### Computed Poisson's ratio and elastic constant C33 of selected crystals of four elements

The calculations used SevenNet-0 as implemented in SevenNet 0.13.0. They were carried out for 13 crystals of four elements. The table gives the resulting Poisson's ratio and elastic constant C33. The mean atomic mass was taken from the formula. The calculations do not affect it.

```
crystal	structure	mean atomic mass (u)	Poisson's ratio	C33 (GPa)
ZrHfAl4C5	R3m	39.79	0.248	311
KBa4P3O	I4/mcm	77.48	0.297	49
Ba2CaHf3O9	P-3m1	66.28	0.271	277
La2ZrPbO6	R-3	67.22	0.307	118
Sc2GaInS6	R3	46.68	0.354	110
Mn2Fe2Co3Pt7	P4mm	125.99	0.254	204
AlGa2InSb4	R3m	96.04	0.344	65
Al2In4Sb5P	P3m1	96.08	0.366	72
Ta2WCN2	P3m1	97.63	0.309	546
Al2CoPtRu2	P4mm	85.02	0.399	238
KGeI2Br	P4/mmm	89.09	0.277	38
LaTiAl2O6	P-3m1	33.67	0.330	303
TiNi8Si6Ge	R3	47.41	0.433	200
```

The mean atomic mass and the elastic constant C33 show no clear relation in this table.